### Calculated bulk modulus, volume per atom and density of crystals of space group P4mm

This table gives calculated values of the bulk modulus, volume per atom and density for 11 crystals of space group P4mm. The calculations were carried out with PBEsol in the unnamed plane-wave code.

| crystal | bulk modulus (GPa) | volume per atom (Å³) | density (g/cm³) |
|---|---|---|---|
| Sr2Cu2SeSF2 | 71 | 16.916 | 5.5 |
| TiAlAg2 | 121 | 16.140 | 7.5 |
| La2SnPbO2 | 64 | 23.094 | 7.6 |
| Al3NiCuPt | 165 | 12.988 | 8.5 |
| Hf2Si2SeS | 129 | 16.952 | 8.6 |
| TaAl3Rh2 | 180 | 14.399 | 9.0 |
| NbCuRhRu | 245 | 13.985 | 10.7 |
| TiAlIrRu | 239 | 13.803 | 11.1 |
| Cu2PtRh | 221 | 12.877 | 13.7 |
| Hf2TaWN2 | 175 | 13.995 | 14.8 |
| TaW2Mo | 284 | 15.999 | 16.7 |

In general, the bulk modulus is higher where the density is higher, with some exceptions. The comparison of Hf2TaWN2 with NbCuRhRu runs against this pattern. Although Hf2TaWN2 has a higher density (14.8 g/cm³ versus 10.7 g/cm³), its bulk modulus of 175 GPa is lower than that of NbCuRhRu (245 GPa). Grouping the table shows a difference in density: a mean of 13.5 g/cm³ for the 3 crystals that contain tantalum, and 9.2 g/cm³ for the rest.